## Computed maximum atomic spin moment, distance to the site's neighbours and change in volume per atom of point defects in crystals that contain oxygen

The table covers 14 point defects in crystals that contain oxygen. Their maximum atomic spin moment, distance to the site's neighbours and change in volume per atom were not measured but calculated, using PBEsol as implemented in the unnamed code.

<table>
<tr><th>crystal</th><th>crystal structure</th><th>defect</th><th>max. spin moment of an atom (μB)</th><th>mean distance to neighbours (Å)</th><th>change in volume (%)</th></tr>
<tr><td>MgSnO3</td><td>R-3</td><td>12.5% Al</td><td>0.126</td><td>1.9490</td><td>-1.8</td></tr>
<tr><td>Mg3Zn2CdO6</td><td>P31m</td><td>Cu-doped, cell of 36 atoms</td><td>0.568</td><td>1.9687</td><td>-0.1</td></tr>
<tr><td>MgZn7O8</td><td>Amm2</td><td>4.17% N</td><td>0.301</td><td>1.9468</td><td>0.1</td></tr>
<tr><td>Ti3Pb2O8</td><td>C2/m</td><td>Sb-doped, cell of 26 atoms</td><td>0.166</td><td>2.0096</td><td>0.3</td></tr>
<tr><td>V2O5</td><td>C2/c</td><td>5% N</td><td>0.540</td><td>1.8305</td><td>0.7</td></tr>
<tr><td>Sr2SnO4</td><td>Cmce</td><td>In-doped, cell of 28 atoms</td><td>0.154</td><td>2.1268</td><td>1.1</td></tr>
<tr><td>HfSiO4</td><td>I4_1/amd</td><td>V-doped, cell of 48 atoms</td><td>0.712</td><td>1.7526</td><td>1.2</td></tr>
<tr><td>ZnO</td><td>wurtzite</td><td>Pd-doped, cell of 36 atoms</td><td>1.085</td><td>2.1353</td><td>1.3</td></tr>
<tr><td>CaSnO3</td><td>R-3</td><td>Bi-doped, cell of 40 atoms</td><td>0.154</td><td>2.2416</td><td>1.6</td></tr>
<tr><td>CoO</td><td>R-3m</td><td>Ga-doped, cell of 28 atoms</td><td>2.257</td><td>1.9897</td><td>1.7</td></tr>
<tr><td>ScFeBi2O6</td><td>R3</td><td>Sn-doped, cell of 40 atoms</td><td>3.556</td><td>2.0717</td><td>1.8</td></tr>
<tr><td>Al2NiO4</td><td>spinel</td><td>Sn-doped, cell of 56 atoms</td><td>1.506</td><td>2.0644</td><td>2.0</td></tr>
<tr><td>MgCoGeO4</td><td>Imma</td><td>Sn-doped, cell of 28 atoms</td><td>2.316</td><td>2.0716</td><td>2.8</td></tr>
<tr><td>MnInO3</td><td>P6_3/mmc</td><td>12.5% Sn</td><td>3.286</td><td>2.0129</td><td>3.2</td></tr>
</table>

A larger maximum atomic spin moment tended to go with a larger change in volume per atom in this table. Cu-doped Mg3Zn2CdO6 and Bi-doped CaSnO3 did not fit this. The maximum atomic spin moment of Cu-doped Mg3Zn2CdO6 was larger (0.568 μB against 0.154 μB), but its change in volume per atom, -0.1 %, was smaller than the 1.6 % of Bi-doped CaSnO3. The maximum atomic spin moment was largest for Sn-doped ScFeBi2O6 and smallest for MgSnO3 with 12.5% Al, with values of 3.556 μB and 0.126 μB. The mean maximum atomic spin moment was 0.145 μB for the 3 crystals that contain tin and 1.481 μB for the rest.